Crystals of space group Pmc2_1: calculated density and formation energy

The table lists the density and formation energy of 8 crystals of space group Pmc2_1, as calculated at the PET-OMat-S level with UPET.

| crystal | density (g/cm³) | formation energy (eV/atom) |
|---|---|---|
| ScGaN2 | 4.5 | -1.0625 |
| AlGaAsN | 4.7 | -0.4508 |
| ScMnNi2P2 | 6.0 | -0.8395 |
| ZrRuSi2 | 6.4 | -0.5462 |
| Ni2SiGe | 7.0 | -0.3618 |
| GaCo4Ge3 | 8.1 | -0.2110 |
| Pt2WSi3 | 12.1 | -0.4966 |
| GaIr2Ge | 14.1 | -0.2930 |

Of all entries, GaIr2Ge has the highest density and ScGaN2 the lowest, with 14.1 g/cm³ and 4.5 g/cm³ respectively. Where the formation energy is higher, the density is mostly higher too. A departure from this tendency is seen for AlGaAsN and ZrRuSi2. Although the formation energy of AlGaAsN (-0.4508 eV/atom) is higher than that of ZrRuSi2 (-0.5462 eV/atom), its density is lower, at 4.7 g/cm³ against 6.4 g/cm³. An exception is likewise recorded for Ni2SiGe relative to Pt2WSi3. The higher formation energy belongs to Ni2SiGe, at -0.3618 eV/atom against -0.4966 eV/atom, yet a density of 7.0 g/cm³ is obtained for Ni2SiGe, which is lower than the 12.1 g/cm³ of Pt2WSi3.